# Computed mean nearest-neighbour distance and surface energy of films that contain niobium

For 11 films that contain niobium I computed mean nearest-neighbour distance and surface energy at the PET-MAD-S 1.6 level in UPET 0.3.1. The table gives the values.

```
crystal	crystal structure	film	mean nearest-neighbour distance (Å)	surface energy (J/m²)
NbS2(001)	I4_1/amd	7.2 Å	2.3777	0.688
TaNbSe3(010)	P2_1/m	5.2 Å	2.5308	0.821
NaNbO3(11-20)	R3c	8.2 Å	1.9414	1.114
Nb5Te4(001)	I4/m	7.3 Å	2.7752	1.136
TaNbWC3(010)	Imm2	4.4 Å	2.1700	1.483
TaNb(010)	Cmmm	13.9 Å	2.7968	2.308
NbP(11-20)	WC type	8.3 Å	2.4968	2.505
TaNb3AsP3(010)	Cm	8.4 Å	2.4813	2.651
Nb3Mo4(110)	C2/m	8.7 Å	2.6110	2.766
Nb8Au(100)	I4/mmm	19.3 Å	2.7809	2.845
NbVN2(11-20)	P-6m2	4.3 Å	2.0010	3.195
```

I see no clear relation between the mean nearest-neighbour distance and the surface energy in this table. With mean nearest-neighbour distances of 2.7752 Å and 2.7809 Å, Nb5Te4(001) and Nb8Au(100) are nearly alike in this respect, but not in surface energy, which is 1.136 J/m² and 2.845 J/m².